10 crystals of three elements. Columns: density and volume per atom. Values calculated with SevenNet-0, run in SevenNet. Note on mean atomic mass: derived from the formula only.

```
crystal         structure  mean atomic mass (u)  density (g/cm³)  volume per atom (Å³)
Sc3AlN4            P2_1/m                 27.23             4.21                10.730
TiVO3                 R3c                 29.36             4.49                10.864
HgRu3C              Pm-3m                103.16            12.32                13.905
RbCuF3   cubic perovskite                 41.20             4.83                14.167
Li2CdGe           Heusler                 49.73             4.92                16.793
CuBiO2             P2_1/m                 76.13             7.50                16.857
Mg3ZnS4              Cmmm                 33.32             3.16                17.531
ZrHf3S8             P-4m2                 73.60             5.96                20.494
KInS2                R-3m                 54.51             3.65                24.804
NaCdSb               Pnma                 85.72             5.07                28.060
```

Range of density: from 3.16 g/cm³ for Mg3ZnS4 to 12.32 g/cm³ for HgRu3C. In most rows a higher mean atomic mass goes with a higher density. Mg3ZnS4 and Sc3AlN4 go against the trend. Mean atomic mass: 33.32 u and 27.23 u. Density: 3.16 g/cm³ and 4.21 g/cm³, so the density of Mg3ZnS4 is lower. Density of Mg3ZnS4 is below that of Sc3AlN4 while its atoms are heavier. Explanation: more volume per atom, 17.531 Å³ for Mg3ZnS4 and 10.730 Å³ for Sc3AlN4. Another exception: the mean atomic mass of KInS2 is higher than that of TiVO3 (54.51 u vs. 29.36 u), yet the density of KInS2 is lower (3.65 g/cm³ vs. 4.49 g/cm³). The volume per atom of KInS2 is 24.804 Å³, that of TiVO3 is 10.864 Å³. This is why KInS2 ends up less dense than TiVO3 despite its heavier atoms.